This table collects calculated ionisation energy and minimum direct gap for 11 films that contain indium, obtained with HSE06 in the unnamed plane-wave code. Structure relaxation had been done separately with PBE.

| crystal | crystal structure | film | ionisation energy (eV) | minimum direct gap (eV) |
|---|---|---|---|---|
| ScInO3(11-20) | R3c | 5.5 Å | 7.429 | 3.26 |
| ZnAlInO4(11-20) | R3m | 8.2 Å | 7.010 | 3.18 |
| AlInO3(11-20) | R3c | 5.2 Å | 7.304 | 2.89 |
| In2WO6(001) | P4_2/mnm | 19.3 Å | 5.599 | 2.68 |
| YScInN3(010) | Imm2 | 9.5 Å | 4.333 | 2.56 |
| GaIn4P5(11-20) | R3m | 8.3 Å | 5.701 | 1.99 |
| InCuO2(11-20) | R-3m | 5.0 Å | 5.244 | 1.36 |
| ScInN2(110) | P4/mmm | 4.6 Å | 4.134 | 1.34 |
| In4SbAs3(11-20) | P3m1 | 11.1 Å | 5.155 | 1.10 |
| Y2Sc2InN5(100) | C2/m | 9.6 Å | 3.142 | 1.01 |
| InN(10-10) | wurtzite | 9.3 Å | 5.627 | 0.97 |

ScInO3(11-20) has the highest ionisation energy in the set, 7.429 eV, while Y2Sc2InN5(100) has the lowest ionisation energy, 3.142 eV. Most crystals with a higher ionisation energy also show a larger minimum direct gap.

InN(10-10) has a higher ionisation energy than YScInN3(010), 5.627 eV against 4.333 eV. Its minimum direct gap is nevertheless smaller, 0.97 eV against 2.56 eV. Averaged over the 4 crystals that contain nitrogen, the ionisation energy is 4.309 eV. The remaining crystals average 6.206 eV. A similar ionisation energy does not imply a similar minimum direct gap: GaIn4P5(11-20) and InN(10-10) have ionisation energies of 5.701 eV and 5.627 eV but minimum direct gaps of 1.99 eV and 0.97 eV.